# Crystals that contain palladium: minimum optical phonon frequency, transverse speed of sound and Poisson's ratio

The table lists 15 crystals that contain palladium. For each, it gives the minimum optical phonon frequency, transverse speed of sound and Poisson's ratio. All values were calculated with PET-OMAD-S in UPET.

| crystal | structure | min. optical phonon at Γ (cm⁻¹) | transverse speed of sound (km/s) | Poisson's ratio |
|---|---|---|---|---|
| LiAl2Pd | Heusler | 192.19 | 3.006 | 0.307 |
| HfGaPd2 | Heusler | 87.12 | 1.115 | 0.454 |
| PdSn2 | fluorite | 129.70 | 1.294 | 0.422 |
| Pd3Pb | Cu3Au type | 91.77 | 1.958 | 0.341 |
| Be5Pd | F-43m | 272.10 | 5.024 | 0.176 |
| PdPtSi2 | Pmn2_1 | 58.55 | 2.524 | 0.334 |
| Zn2PdPt | Pmmm | 92.45 | 2.232 | 0.329 |
| LiIn2Pd | Heusler | 122.43 | 1.769 | 0.351 |
| HgPd5 | P3m1 | 20.30 | 1.591 | 0.410 |
| CdPdF6 | R-3 | 113.99 | 1.791 | 0.260 |
| PdPtSnSb | P3m1 | 81.83 | 1.860 | 0.354 |
| PdSeS | P2_1/c | 22.26 | 1.810 | 0.279 |
| Pd2PtBi3 | R-3c | 51.91 | 1.470 | 0.375 |
| V2Pd | P4/nmm | 91.31 | 2.441 | 0.376 |
| YPd2Pb | Heusler | 66.44 | 1.540 | 0.385 |

A higher Poisson's ratio mostly goes with a lower transverse speed of sound. The link is not strict. V2Pd and CdPdF6 break this trend. V2Pd has the higher Poisson's ratio of the two, 0.376 against 0.260. Yet its transverse speed of sound is higher: 2.441 km/s against 1.791 km/s.